Using PET-OMAD-S as implemented in UPET, the density, volume per atom and formation energy were calculated for 12 crystals of two elements. The results are shown below. Keep in mind that the mean atomic mass needs no calculation of this kind, since the formula alone fixes it.

| crystal | mean atomic mass (u) | density (g/cm³) | volume per atom (Å³) | formation energy (eV/atom) |
|---|---|---|---|---|
| InGe (I-4m2) | 93.7 | 7.06 | 22.06 | 0.16 |
| RuSi (zinc blende) | 64.6 | 5.91 | 18.13 | 0.37 |
| BaPb3 (R-3m) | 189.7 | 9.65 | 32.66 | -0.41 |
| InAu3 (Pmmn) | 176.4 | 16.41 | 17.85 | -0.13 |
| V3Al (Pm-3n) | 45.0 | 5.57 | 13.41 | -0.12 |
| RuTe2 (Pnnm) | 118.8 | 8.67 | 22.75 | -0.31 |
| Rb2S (P6_3/mmc) | 67.7 | 3.55 | 31.67 | -0.97 |
| Mg7Al (P-6m2) | 24.6 | 1.91 | 21.46 | 0.02 |
| TiTa (CsCl type) | 114.4 | 11.27 | 16.86 | 0.09 |
| Si3C (R3m) | 24.1 | 2.75 | 14.53 | 0.24 |
| CuPt3 (P-6m2) | 162.2 | 18.88 | 14.27 | -0.05 |
| GaGe (I-4m2) | 71.2 | 6.52 | 18.12 | 0.09 |

In this set, no crystal has a density above that of CuPt3 (18.88 g/cm³), and none has one below that of Mg7Al (1.91 g/cm³). If we order the crystals by density, the mean atomic mass mostly increases along the list as well. A case that runs against it is CuPt3, whose density of 18.88 g/cm³ exceeds the 9.65 g/cm³ of BaPb3, while its mean atomic mass of 162.2 u is lower than the value for BaPb3, 189.7 u. Why is BaPb3 less dense than CuPt3 when its atoms are heavier? Its atoms take up more room, 32.66 Å³ against 14.27 Å³ per atom, and that accounts for the difference.